Layer spacing, mean nearest-neighbour distance and band gap for sheets that contain molybdenum

10 sheets that contain molybdenum, layer spacing, mean nearest-neighbour distance and band gap. All values calculated with rev-vdW-DF2 in VASP 6.6.1.

| crystal | form | layer spacing (Å) | mean nearest-neighbour distance (Å) | band gap (eV) |
|---|---|---|---|---|
| CdMoTeO6 | 2 layers | 9.0858 | 1.879 | 3.038 |
| MoSe2 | turned 180°, Se over Se | 7.1127 | 2.538 | 1.413 |
| MoTe2 | parallel, Te over Mo | 7.0646 | 2.730 | 0.997 |
| WMoTe4 | 3 layers | 7.0416 | 2.732 | 0.890 |
| WMoTe3Se | 3 layers | 6.9801 | 2.640 | 0.671 |
| MoTeSe | parallel, Te over a hollow | 6.7444 | 2.610 | 0.789 |
| MoTeS | 2 layers | 6.6517 | 2.528 | 0.000 |
| MoSeS | 4 layers | 6.3475 | 2.455 | 0.000 |
| MoPI | 4 layers | 6.3124 | 2.565 | 0.000 |
| ReMoS4 | 2 layers | 6.1554 | 2.388 | 0.000 |

In most cases, the larger the layer spacing, the larger the band gap. WMoTe3Se and MoTeSe depart from this. The layer spacing of WMoTe3Se is larger (6.9801 Å against 6.7444 Å), but its band gap is smaller (0.671 eV against 0.789 eV). Of the crystals listed, 3 contain sulfur. Their mean layer spacing is 6.3849 Å, against 7.1917 Å for the others. The layer spacing of CdMoTeO6, 9.0858 Å, is the largest in the table. That of ReMoS4, 6.1554 Å, is the smallest.